## Crystals that contain carbon: calculated elastic constant C11 and Debye temperature

The following table reports calculated values of the elastic constant C11 and Debye temperature for 10 crystals that contain carbon, obtained at the PET-OMat-S level in UPET.

| crystal | structure | C11 (GPa) | elastic Debye temperature (K) |
|---|---|---|---|
| GeSn2C | P-4m2 | 104.01 | 272 |
| In2CS | P3m1 | 123.77 | 299 |
| TaCrAlC | P6_3mc | 297.18 | 492 |
| Nb2W2CN | P4mm | 415.63 | 476 |
| ZrCrCN | R3m | 425.90 | 679 |
| HfNb4C2N3 | R3m | 430.96 | 559 |
| Si6SnC7 | I-4m2 | 439.35 | 933 |
| Hf2TaNbC2N2 | R3m | 465.57 | 511 |
| Zr2Nb2WC5 | R-3m | 467.96 | 631 |
| TiC | rock salt | 482.20 | 874 |

At one end of the range of Debye temperatures stands Si6SnC7 with 933 K, at the other GeSn2C with 272 K. In most of these crystals a higher Debye temperature is matched by a higher elastic constant C11, although this holds as a tendency rather than a rule. One departure from the trend concerns ZrCrCN and Hf2TaNbC2N2. Although the Debye temperature of ZrCrCN is higher, at 679 K compared with 511 K, its elastic constant C11 is lower, 425.90 GPa against 465.57 GPa.